# Calculated lattice parameter a and density for crystals of space group P-31m

For this part of the report, 6 crystals of space group P-31m were calculated with PBE+D3(BJ) in the unnamed code, and their lattice parameter a and density are given in the table. Unlike the other columns, the mean atomic mass did not come from the calculations, since it follows from the formula alone.

| crystal | a (Å) | density (g/cm³) | mean atomic mass (u) |
|---|---|---|---|
| Zr2HfSe6 | 6.461 | 6.332 | 92.8 |
| GeSn2Se6 | 6.517 | 5.868 | 87.1 |
| ScVI6 | 7.023 | 4.999 | 107.2 |
| ScVBr6 | 6.535 | 4.096 | 71.9 |
| ScVF6 | 4.996 | 2.928 | 26.2 |
| ScVCl6 | 6.182 | 2.549 | 38.6 |

The lattice parameter a ranged from 4.996 Å for ScVF6 to 7.023 Å for ScVI6. When the crystals were compared, those with a higher mean atomic mass mostly also had a larger lattice parameter a. The trend was broken by Zr2HfSe6 and ScVBr6: although the mean atomic mass of Zr2HfSe6 (92.8 u) was higher than that of ScVBr6 (71.9 u), its lattice parameter a (6.461 Å) was smaller than that of ScVBr6 (6.535 Å).